Logged here are 10 crystals that contain carbon with their mean nearest-neighbour distance and density, computed at the PBE level using CP2K 2026.2. Mean atomic masses are worked out from the formulae alone and are not part of the computed results.

```
crystal     structure  mean nearest-neighbour distance (Å)  density (g/cm³)  mean atomic mass (u)
Si3Sn4C          P3m1                               2.4260              4.7                  71.4
LuZnTlC2        P-4m2                               2.3736              8.2                  93.8
Ta3Ge2PbC2       Cmm2                               2.2670              9.4                 114.9
Si3Ge3PbC        Pmm2                               2.2460              5.3                  65.2
TaNb2C3          Immm                               2.2304              9.9                  67.1
VW2CN2             Cm                               2.1372             12.9                  76.4
Al3InC3         P-6m2                               2.0284              4.0                  33.1
YHfC4            Pmmm                               1.8926              8.4                  52.6
Si3CO8             C2                               1.5323              2.6                  18.7
CO2             Fd-3m                               1.3790              2.3                  14.7
```

On the whole, crystals with a higher mean atomic mass also have a larger mean nearest-neighbour distance. The tendency is not without exceptions. Compare Ta3Ge2PbC2 and Si3Sn4C. Although Ta3Ge2PbC2 has the higher mean atomic mass (114.9 u, with 71.4 u for Si3Sn4C), its mean nearest-neighbour distance is smaller, at 2.2670 Å against 2.4260 Å.